Calculations with PBE in Quantum ESPRESSO 7.5 were carried out for 17 crystals of two elements. The resulting densities of states near the Fermi level are summarized in the table. The calculations were carried out on structures that had already been relaxed with LDA. The mean atomic mass listed in the table is obtained from the formula alone, not from the calculations.

<table>
<tr><th>crystal</th><th>structure</th><th>mean atomic mass (u)</th><th>DOS within 0.2 eV of the Fermi level (states/eV per atom)</th></tr>
<tr><td>Al5Co2</td><td>C2/m</td><td>36.11</td><td>0.407</td></tr>
<tr><td>CoSi</td><td>Pnma</td><td>43.51</td><td>0.557</td></tr>
<tr><td>Mg3Sn</td><td>P6_3/mmc</td><td>47.91</td><td>0.456</td></tr>
<tr><td>ZrN</td><td>rock salt</td><td>52.62</td><td>0.322</td></tr>
<tr><td>PdSi</td><td>Pnma</td><td>67.25</td><td>0.273</td></tr>
<tr><td>TiMo</td><td>C2/m</td><td>71.91</td><td>1.348</td></tr>
<tr><td>Al2W</td><td>Cmmm</td><td>79.27</td><td>0.573</td></tr>
<tr><td>Zn3Pd2</td><td>P4/mmm</td><td>81.80</td><td>0.233</td></tr>
<tr><td>Ti3Pb</td><td>P6_3/mmc</td><td>87.70</td><td>1.067</td></tr>
<tr><td>Ag3Pd2</td><td>P4/mmm</td><td>107.29</td><td>0.293</td></tr>
<tr><td>IrSi</td><td>Pnma</td><td>110.15</td><td>0.371</td></tr>
<tr><td>LaY</td><td>WC type</td><td>113.91</td><td>1.635</td></tr>
<tr><td>Hf2Si</td><td>I4/mcm</td><td>128.35</td><td>0.402</td></tr>
<tr><td>AuSn4</td><td>Ccce</td><td>134.36</td><td>0.408</td></tr>
<tr><td>W2Mo</td><td>Cmme</td><td>154.54</td><td>0.518</td></tr>
<tr><td>InAu3</td><td>Pmmn</td><td>176.43</td><td>0.304</td></tr>
<tr><td>Pt9Re</td><td>P-6m2</td><td>194.19</td><td>1.459</td></tr>
</table>

For the crystals considered here, density of states near the Fermi level and mean atomic mass vary largely independently of each other.